The table below lists the minimum direct gaps of 7 crystals that contain tin, calculated with PBEsol+U in SIESTA. With r2SCAN, the crystal structures had been relaxed prior to the calculations reported here. The mean atomic mass is not a result of the calculations but follows directly from the formula.

```
crystal     structure  minimum direct gap (eV)  mean atomic mass (u)
TiSnPb2O6       Fm-3m                      2.5                  67.7
CaSn2PbO6      P4/mmm                      2.2                  58.1
Ba3Ti2SnO9       Cmmm                      2.7                  51.4
SnSiO4         P2_1/c                      2.0                  35.1
ZrTiSn2O6        Pmm2                      1.8                  47.3
TiGe2SnO6       Fm-3m                      1.8                  40.8
Sr3HfSn2O9     P4/mmm                      2.1                  54.9
```

Where the mean atomic mass is higher, the minimum direct gap is in most cases larger too. Compared with Ba3Ti2SnO9, CaSn2PbO6 has the higher mean atomic mass (58.1 u against 51.4 u), but its minimum direct gap, 2.2 eV, is smaller than the 2.7 eV of Ba3Ti2SnO9.